**Results for the volume per atom, estimated Vickers hardness and elastic constant C11 of crystals that contain arsenic**

The table lists the volume per atom, estimated Vickers hardness and elastic constant C11 of 12 crystals that contain arsenic, calculated with MACE-MPA-0 in MACE.

| crystal | structure | volume per atom (Å³) | estimated Vickers hardness (GPa) | C11 (GPa) |
|---|---|---|---|---|
| GaIn4Sb3As2 | R3m | 32.283 | 2.9 | 77 |
| Ga2InAs2P | I-4m2 | 24.589 | 4.6 | 110 |
| AlGa2SbAs2 | P3m1 | 25.761 | 4.1 | 96 |
| In2AsP | P-4m2 | 28.085 | 3.7 | 100 |
| GaAl3As4 | P3m1 | 23.572 | 5.1 | 128 |
| Al3As2P | P3m1 | 22.423 | 5.6 | 146 |
| Al5B2As5P2 | R3m | 19.932 | 5.3 | 130 |
| Al3SbAs2 | I-4m2 | 25.261 | 4.5 | 112 |
| In2AsP | P3m1 | 28.084 | 3.8 | 93 |
| Ga5As2P2N | R3m | 20.057 | 4.5 | 109 |
| Ga3AsP2 | P3m1 | 21.761 | 6.2 | 138 |
| Ga5As4P | I-4m2 | 23.058 | 5.5 | 126 |

The estimated Vickers hardness tended to rise with the elastic constant C11. Against this tendency, the elastic constant C11 of In2AsP (P-4m2) (100 GPa) exceeded that of AlGa2SbAs2 (96 GPa), while the estimated Vickers hardness of In2AsP (P-4m2), at 3.7 GPa, was lower than that of AlGa2SbAs2, at 4.1 GPa.

It should be kept in mind that such calculations did not determine whether each of these crystals can be made, as some are purely hypothetical.